# A comparison of band gaps among crystals that contain tellurium

For 16 crystals that contain tellurium, the band gaps were calculated with PBE0@PBE using GPAW, and the results are collected in the following table. Structural relaxation had been carried out with PBE before the properties were calculated. The column for the mean atomic mass requires no calculation, as its values are determined by the chemical formula alone.

```
crystal       structure  mean atomic mass (u)  band gap (eV)
MgCdTe2             R3m                 97.98            2.6
Ga2Tl2Te3S         Cmcm                120.38            1.7
MgCdTe2            P3m1                 97.98            2.6
GeSnTeSe            R3m                 99.48            1.1
Zn3Te2S              Cm                 80.57            2.1
W2TeO9             Cmmm                 53.27            2.9
Mg2TeS           P4/mmm                 52.07            2.3
Y2TeO2           I4/mmm                 67.48            2.4
Sn2Pb2Te2SeS         Pm                127.26            1.1
MgZnCd2Te4         Amm2                103.11            2.3
Pb8Te3Se4S         P3m1                149.27            2.0
TeO2           P4_12_12                 53.20            4.6
GeSn2Te2Se         P3m1                107.37            1.1
Mg6Te5Se           P31m                 71.90            3.7
MgCdTeS             R3m                 74.09            2.1
GaAgTe2           I-42d                108.20            1.6
```

Comparing MgCdTe2 (P3m1) with GeSnTeSe is instructive here: their mean atomic mass differs only slightly, 97.98 u against 99.48 u, while their band gap is clearly different, 2.6 eV against 1.1 eV. Sorting the crystals by mean atomic mass reveals a general tendency for the band gap to be smaller where the mean atomic mass is higher. Comparing Pb8Te3Se4S with GeSnTeSe shows a departure from the tendency: Pb8Te3Se4S has the higher mean atomic mass (149.27 u versus 99.48 u) but the larger band gap (2.0 eV versus 1.1 eV).